### Table of density and volume per atom for crystals of two elements

Calculated density and volume per atom for 12 crystals of two elements. Method: LAK. Code: VASP 6.6.1. The mean atomic mass column comes from the formula, not from the calculations.

```
crystal   structure  mean atomic mass (u)  density (g/cm³)  volume per atom (Å³)
SiO2       I4_1/amd                 20.03            3.876                  8.58
MoC       rock salt                 53.98            8.451                 10.61
Si5C3          P3m1                 22.06            3.203                 11.44
SnO2       P4_2/mnm                 50.24            6.819                 12.23
OsO3      ReO3 type                 59.56            7.380                 13.40
VPt          P4/mmm                123.01           14.185                 14.40
NiGe2      fluorite                 67.98            7.057                 16.00
ZrGa3    Cu3Au type                 75.10            6.982                 17.86
PtSe      rock salt                137.03           12.011                 18.94
SiGe       wurtzite                 50.36            3.805                 21.98
ZnCd3    Cu3Au type                100.65            7.546                 22.15
IrSb3          Im-3                139.38            8.759                 26.42
```

Largest value of volume per atom is for IrSb3 (26.42 Å³). Smallest is for SiO2 (8.58 Å³). Mean atomic mass and volume per atom tend to rise together here. There are exceptions.

Not all pairs follow. For VPt, mean atomic mass is 123.01 u and volume per atom is 14.40 Å³. For SiGe, mean atomic mass is 50.36 u and volume per atom is 21.98 Å³. So the higher mean atomic mass comes with the smaller volume per atom here. PtSe and IrSb3 have nearly the same mean atomic mass (137.03 u and 139.38 u). Their volumes per atom differ clearly: 18.94 Å³ and 26.42 Å³. Of these crystals, 3 contain oxygen. Their volumes per atom average 11.40 Å³, against 17.76 Å³ for the others.